### Point defects in crystals that contain selenium: maximum shift of a host atom, defect formation energy and gap between filled and empty levels

Here we look at 8 point defects in crystals that contain selenium. For each one, the table gives the maximum shift of a host atom, defect formation energy and gap between filled and empty levels, calculated with r2SCAN using VASP.

```
crystal      crystal structure                                                       defect  max. shift of a host atom (Å)  defect formation energy (eV)  gap between filled and empty levels (eV)
Mg4CdSe5                   R3m            Cd-on-Mg antisite (site 3 of 4), cell of 30 atoms                           0.08                         1.435                                       2.2
ZnCd5Te3Se3                 Cm  Se-on-Te antisite (next to 3 Cd and 1 Zn), cell of 36 atoms                           0.15                        -0.450                                       0.9
Cr4Se3S3                    R3                   Cr vacancy (site 3 of 4), cell of 29 atoms                           0.20                         4.213                                       0.0
ReSeS                    F-43m                                 Re vacancy, cell of 23 atoms                           0.23                         3.213                                       0.0
LaCuSeO                 P4/nmm                                 La vacancy, cell of 31 atoms                           0.24                         9.215                                       0.0
Zn2HgSeS2                 P3m1   Zn-on-Hg antisite (next to 1 S and 3 Se), cell of 36 atoms                           0.31                        -1.622                                       0.6
Cd4Se3S                   P3m1                                  S vacancy, cell of 31 atoms                           0.78                         3.022                                       1.5
MgCd4Te4Se                  Cm                            Kr interstitial, cell of 31 atoms                           1.69                         2.808                                       1.2
```

If we compare the defect formation energy with the maximum shift of a host atom, no clear pattern appears. Knowing one of them here does not tell us much about the other. The maximum shift of a host atom spans a range from 0.08 Å for the Cd-on-Mg antisite in Mg4CdSe5 up to 1.69 Å for the Kr interstitial in MgCd4Te4Se. These are the smallest and largest values in the table.

We treat the defects as neutral, and we give their energies for an exchange of atoms with the pure elements.